The table collects PBE results from VASP 6.6.1 for the mean nearest-neighbour distance, density of states near the Fermi level and formation energy of 16 crystals that contain hafnium. Only the mean atomic mass derives from the formula itself, not from the calculations. The results do not reveal which of these crystals can be produced. Several of them remain purely theoretical.

| crystal | structure | mean nearest-neighbour distance (Å) | DOS within 0.2 eV of the Fermi level (states/eV per atom) | formation energy (eV/atom) | mean atomic mass (u) |
|---|---|---|---|---|---|
| Ba2Hf2N3F3 | P4mm | 2.238 | 0.12 | -2.18 | 73 |
| ScHfN2F | P-6m2 | 2.086 | 0.30 | -1.60 | 54 |
| Zr4HfC2N3 | R-3m | 2.295 | 0.25 | -1.47 | 61 |
| ZrHfCrN3 | P3m1 | 2.182 | 0.33 | -1.30 | 61 |
| Hf2VCN2 | P3m1 | 2.181 | 0.39 | -1.29 | 75 |
| ZrHfNb3CN4 | Imm2 | 2.223 | 0.42 | -1.19 | 62 |
| HfTi3C4 | C2/m | 2.176 | 0.15 | -0.88 | 46 |
| Hf2MoSiN4 | P4mm | 2.100 | 0.26 | -0.86 | 67 |
| HfTi3Si4 | Pm | 2.513 | 0.30 | -0.77 | 54 |
| HfPtSi2 | Pmc2_1 | 2.563 | 0.49 | -0.56 | 107 |
| HfPtGe2 | Pmn2_1 | 2.645 | 0.39 | -0.50 | 130 |
| Hf2TiMoSi4 | Pmm2 | 2.648 | 0.65 | -0.37 | 77 |
| HfGa | WC type | 2.932 | 1.05 | -0.25 | 124 |
| ZrHfAlPd | F-43m | 2.889 | 1.61 | -0.19 | 101 |
| HfAlC2 | P4/mmm | 2.240 | 0.61 | -0.10 | 57 |
| HfSi2Ge2C | P3m1 | 2.223 | 0.41 | 0.18 | 65 |

The density of states near the Fermi level and the formation energy follow a common tendency, with a higher density of states near the Fermi level generally going with a higher formation energy. Compared with HfSi2Ge2C, Hf2TiMoSi4 has a higher density of states near the Fermi level (0.65 states/eV per atom against 0.41 states/eV per atom) but a lower formation energy (-0.37 eV/atom against 0.18 eV/atom), contrary to the trend. Separating the 7 crystals that contain nitrogen from the rest gives mean values of density of states near the Fermi level of 0.30 states/eV per atom and 0.63 states/eV per atom, respectively.